Calculated density of states near the Fermi level, degree of spin polarisation near the Fermi level and net spin moment per atom for crystals of space group P4/mmm

I ran revPBE calculations in FLEUR for 11 crystals of space group P4/mmm, and the table gives their density of states near the Fermi level, degree of spin polarisation near the Fermi level and net spin moment per atom. I took the structures from an earlier relaxation with PBE. The mean atomic mass is fixed by the formula of each crystal, so it is not an output of the calculations.

| crystal | DOS within 0.2 eV of the Fermi level (states/eV per atom) | mean atomic mass (u) | degree of spin polarisation (%) | net moment per atom (μB) |
|---|---|---|---|---|
| Mn2CoPd | 0.464 | 68.8 | 55 | 2.3 |
| Mn2PdRh | 0.540 | 79.8 | 44 | 2.2 |
| TaCo2Cu | 0.622 | 90.6 | 16 | 0.1 |
| Mn3Zn2Ga | 0.664 | 60.9 | 46 | 1.4 |
| FePd | 0.679 | 81.1 | 61 | 1.7 |
| Mn2PdIr | 0.704 | 102.1 | 48 | 2.2 |
| Mn3Zn2In | 0.705 | 68.4 | 45 | 1.5 |
| MnFePd6 | 0.716 | 93.7 | 19 | 1.1 |
| MnFePt6 | 0.802 | 160.2 | 5 | 1.1 |
| FeNiIr2 | 1.217 | 124.7 | 21 | 0.9 |
| MnFeCo6 | 1.356 | 58.0 | 23 | 1.8 |

The largest net spin moment per atom in the table belongs to Mn2CoPd (2.3 μB), the smallest to TaCo2Cu (0.1 μB). Crystals with a larger net spin moment per atom mostly have a higher degree of spin polarisation near the Fermi level as well. Against this trend, MnFeCo6 has a degree of spin polarisation near the Fermi level of 23 %, which is lower than the 46 % of Mn3Zn2Ga, although its net spin moment per atom of 1.8 μB is larger than the 1.4 μB of Mn3Zn2Ga. The 8 crystals that contain manganese have a mean net spin moment per atom of 1.7 μB, the others a mean of 0.9 μB.